The substitution energy, gap between filled and empty levels and maximum atomic spin moment given here for 10 point defects in crystals that contain zinc were obtained by calculation, using r2SCAN as implemented in VASP.

| crystal | crystal structure | defect | substitution energy (eV) | gap between filled and empty levels (eV) | max. spin moment of an atom (μB) |
|---|---|---|---|---|---|
| MgZn5O6 | Cm | Ag-doped, cell of 36 atoms | 4.2 | 0.000 | 0.28 |
| Zn4Si3GeN8 | P1 | C-doped, cell of 32 atoms | 3.7 | 1.015 | 0.32 |
| ZnGa2S4 | I-4 | N-doped, cell of 35 atoms | 2.6 | 1.071 | 0.59 |
| Ba2ZnGe2O7 | P-42_1m | Ga-doped, cell of 24 atoms | 2.2 | 0.000 | 0.19 |
| ZnO | rock salt | Cu-doped, cell of 32 atoms | 2.0 | 0.831 | 0.64 |
| Zn2Cd2HgS5 | R3m | Cu-doped, cell of 40 atoms | 1.9 | 0.000 | 0.37 |
| ZnGeO3 | Pnma | Ga-doped, cell of 40 atoms | 1.3 | 0.000 | 0.06 |
| MgZnCdO3 | P2_1/m | Cu-doped, cell of 24 atoms | 1.3 | 1.034 | 0.61 |
| Zn2CdHgS4 | P3m1 | Mn-doped, cell of 32 atoms | -0.3 | 1.157 | 4.38 |
| ZnCdSiGeO6 | R3 | Al-doped, cell of 40 atoms | -1.3 | 0.000 | 0.09 |

If the table is split into the 6 crystals that contain oxygen and the rest, the mean gap between filled and empty levels is 0.311 eV for the first group and 0.811 eV for the second. As a general tendency, the gap between filled and empty levels is larger where the maximum atomic spin moment is larger. Not every pair follows the trend. Cu-doped ZnO, whose maximum atomic spin moment is larger than that of N-doped ZnGa2S4 (0.64 μB versus 0.59 μB), has a gap between filled and empty levels of 0.831 eV, which is smaller than the 1.071 eV found for N-doped ZnGa2S4.

All defects are treated as neutral. Their energies refer to atoms exchanged with the pure elements.